Comparison of density and mean nearest-neighbour distance across crystals of space group I-4m2

This page collects the density and mean nearest-neighbour distance of 13 crystals of space group I-4m2, as calculated with CHGNet 0.3.0 in the chgnet package. The mean atomic mass depends only on the formula, so it is not an outcome of the calculations.

```
crystal	mean atomic mass (u)	density (g/cm³)	mean nearest-neighbour distance (Å)
Zn4CdSe5	77	5.15	2.509
YV2BiO8	44	5.09	1.848
ZrHfSi2O8	38	5.63	1.725
BaFeCoAs2	80	6.66	2.548
Al3Ga2As5	60	4.18	2.484
SiGe	50	4.85	2.581
Ga2InAs3	80	5.15	2.531
Ga3SbAs2	80	5.18	2.530
Zn2CdS3	57	4.25	2.404
Cd5Te3Se2	110	5.44	2.769
La3Ti2N3O4	52	6.35	2.153
YTaGe2O8	45	6.11	1.835
GeSnO4	43	5.58	1.953
```

In this set, ZrHfSi2O8 has the smallest mean nearest-neighbour distance, at 1.725 Å, and Cd5Te3Se2 the largest mean nearest-neighbour distance, at 2.769 Å. The mean atomic mass and the mean nearest-neighbour distance go roughly together in this table, in that a higher mean atomic mass usually comes with a larger mean nearest-neighbour distance. One exception is Zn4CdSe5 against SiGe: Zn4CdSe5 has the higher mean atomic mass (77 u against 50 u), yet its mean nearest-neighbour distance is smaller, at 2.509 Å compared with 2.581 Å.